Values of net spin moment per atom and density were computed with PBE in VASP for 13 crystals that contain nickel. They are listed below.

| crystal | net moment per atom (μB) | density (g/cm³) |
|---|---|---|
| Ni5Pt (Cmmm) | 0.597 | 11.5 |
| Fe2CoNi (Pmm2) | 1.852 | 8.4 |
| TiNiO3 (R-3) | 0.400 | 5.0 |
| Al6Co2NiIr3 (P-3m1) | 0.093 | 9.8 |
| NiCu2Ru (P4/mmm) | 0.420 | 9.6 |
| Mn2CoNi12Pt (I4/mmm) | 1.013 | 9.6 |
| MnGaNiPt (F-43m) | 1.043 | 11.4 |
| Fe4NiPdPt2B4 (Amm2) | 0.732 | 10.9 |
| FeNiB2 (I-4m2) | 0.274 | 7.0 |
| Y2MnNiO6 (P-6m2) | 0.377 | 5.2 |
| Ni3W2Si (P6_3/mmc) | 0.000 | 12.9 |
| Rb2NiO2 (I4/mmm) | 0.400 | 3.7 |
| MnNiP2 (P-3m1) | 0.450 | 5.7 |

No clear relation between the density and the net spin moment per atom can be seen in this table. The density is highest for Ni3W2Si (12.9 g/cm³) and lowest for Rb2NiO2 (3.7 g/cm³).